The table lists maximum atomic spin moment, gap between filled and empty levels and substitution energy for 6 iron-doped crystals that contain sulfur. I calculated every value with PBE+D3(BJ), running VASP.

| crystal | crystal structure | defect | max. spin moment of an atom (μB) | gap between filled and empty levels (eV) | substitution energy (eV) |
|---|---|---|---|---|---|
| W3MoS8 | Imm2 | Fe-doped, cell of 48 atoms | 1.2 | 0.17 | 3.0 |
| WMo3S8 | Pmm2 | Fe-doped, cell of 24 atoms | 1.8 | 0.03 | 2.8 |
| W2SeS3 | C2/m | Fe-doped, cell of 24 atoms | 1.8 | 0.00 | 2.4 |
| Mo2Se3S | P3m1 | Fe-doped, cell of 24 atoms | 1.9 | 0.05 | 2.3 |
| Al2SeS | P-6m2 | Fe-doped, cell of 32 atoms | 2.8 | 0.00 | 2.1 |
| Ga4Se3S | P3m1 | Fe-doped, cell of 48 atoms | 2.8 | 0.00 | 1.6 |

The 3 crystals that contain molybdenum have a mean gap between filled and empty levels of 0.08 eV, and the others one of 0.00 eV. There is a tendency for a larger gap between filled and empty levels to come with a higher substitution energy. Fe-doped Mo2Se3S and Fe-doped WMo3S8 go the other way. The gap between filled and empty levels is 0.05 eV for Fe-doped Mo2Se3S and 0.03 eV for Fe-doped WMo3S8, so larger for Fe-doped Mo2Se3S, but the substitution energy of Fe-doped Mo2Se3S is lower, 2.3 eV against 2.8 eV. The defects are neutral, and their energies are for atoms exchanged with the pure elements.